In the following table, 15 crystals that contain copper are compared by their net spin moments per atom, as calculated with PBE in FLEUR MaX-R8.1. Structural relaxation preceded the calculations and was carried out with PBEsol. Values of the mean atomic mass come from the chemical formula alone and are not outputs of the calculations.

| crystal | net moment per atom (μB) | mean atomic mass (u) |
|---|---|---|
| Ni2CuIr3 (P3m1) | 0.3 | 126.3 |
| NiCuPt (P3m1) | 0.2 | 105.8 |
| Ni2CuPt (P3m1) | 0.3 | 94.0 |
| Co3Cu2AgSn2 (Pmm2) | 0.4 | 81.1 |
| NiCuRh (P3m1) | 0.4 | 75.0 |
| MnAlCuSn (P4mm) | 0.0 | 66.0 |
| AlCu2Mo (F-43m) | 0.3 | 62.5 |
| CoNiCu2 (P4mm) | 0.5 | 61.2 |
| CoNi2Cu2 (I4/mmm) | 0.5 | 60.7 |
| Co3Ni3Cu2 (P4mm) | 0.8 | 60.0 |
| CoNi2Cu (P-6m2) | 0.7 | 60.0 |
| Fe8Ni3Cu (P-3m1) | 1.8 | 57.2 |
| Mn3CuC (Pm-3m) | 1.4 | 48.1 |
| ZnCuF4 (Cmmm) | 0.0 | 34.2 |
| Mg2Cu3O5 (I-4m2) | 0.0 | 31.9 |

Knowing the net spin moment per atom of a crystal in this table gives little indication of its mean atomic mass.